For this exercise we calculated the bulk modulus, shear modulus, minimum optical phonon frequency and longitudinal speed of sound of 7 crystals of space group Amm2 with PET-OMat-S, using UPET, and collected the results in the table.

<table>
<tr><th>crystal</th><th>bulk modulus (GPa)</th><th>shear modulus (GPa)</th><th>min. optical phonon at Γ (cm⁻¹)</th><th>longitudinal speed of sound (km/s)</th></tr>
<tr><td>TiNb2CN2</td><td>264.85</td><td>166</td><td>206</td><td>8.364</td></tr>
<tr><td>Nb3CN2</td><td>271.54</td><td>148</td><td>192</td><td>7.964</td></tr>
<tr><td>MnWSi2</td><td>199.37</td><td>75</td><td>183</td><td>5.666</td></tr>
<tr><td>ZrHf2Cr3N6</td><td>216.65</td><td>113</td><td>101</td><td>6.392</td></tr>
<tr><td>NiCu5Sn2</td><td>113.64</td><td>42</td><td>79</td><td>4.338</td></tr>
<tr><td>Co5PtSi3</td><td>185.72</td><td>68</td><td>75</td><td>5.596</td></tr>
<tr><td>ZrHf3CN</td><td>174.71</td><td>98</td><td>50</td><td>5.220</td></tr>
</table>

Crystals with a higher longitudinal speed of sound mostly have a higher minimum optical phonon frequency as well, although this is a tendency rather than a strict rule. ZrHf2Cr3N6 and MnWSi2 go against this. The longitudinal speed of sound is higher for ZrHf2Cr3N6 (6.392 km/s) than for MnWSi2 (5.666 km/s), whereas the minimum optical phonon frequency of ZrHf2Cr3N6, 101 cm⁻¹, is lower than that of MnWSi2, 183 cm⁻¹. Compare MnWSi2 and Co5PtSi3. The longitudinal speed of sound hardly differs (5.666 km/s against 5.596 km/s), while the minimum optical phonon frequency differs clearly (183 cm⁻¹ against 75 cm⁻¹). Of the crystals in the table, TiNb2CN2 has the highest minimum optical phonon frequency, 206 cm⁻¹, and ZrHf3CN has the lowest, 50 cm⁻¹.